### A comparison of density, band gap and transverse speed of sound across crystals that contain sulfur

The table below lists the density, band gap and transverse speed of sound of 12 crystals that contain sulfur, all calculated with PBEsol in VASP.

```
crystal              density (g/cm³)  band gap (eV)  transverse speed of sound (km/s)
Ge3SeS2 (P-3m1)                 5.04          0.000                             3.211
Ca4Se3S (Pm-3m)                 3.62          1.940                             3.164
LaYS2 (P4/mmm)                  5.38          0.000                             2.867
Ba2HfSe2S2 (I4/mmm)             5.76          0.487                             2.300
AlGaTeS2 (Pmm2)                 3.83          2.183                             2.290
BeCd2SeS2 (Imm2)                4.80          1.538                             2.277
CdSn3S4 (Pm-3m)                 5.47          0.000                             2.273
Sn3TeSeS (P3m1)                 6.13          0.000                             2.271
ZnIn2S4 (I-4)                   4.29          1.532                             2.162
Cd4TeSeS2 (P3m1)                5.37          0.000                             1.641
SrWS4 (I4_1/a)                  4.36          1.094                             1.620
Mg2ZnCdTeSO2 (Pm)               4.69          0.000                             1.574
```

Looking at the transverse speed of sound, the two ends of the range are Ge3SeS2 at 3.211 km/s and Mg2ZnCdTeSO2 at 1.574 km/s. No clear trend links the band gap to the transverse speed of sound in this set of results. Taking the 4 crystals that contain cadmium on their own gives a mean transverse speed of sound of 1.941 km/s, while the rest of the table averages 2.486 km/s. These results do not show whether all of the crystals can be made in practice, and some of them have only been proposed on paper.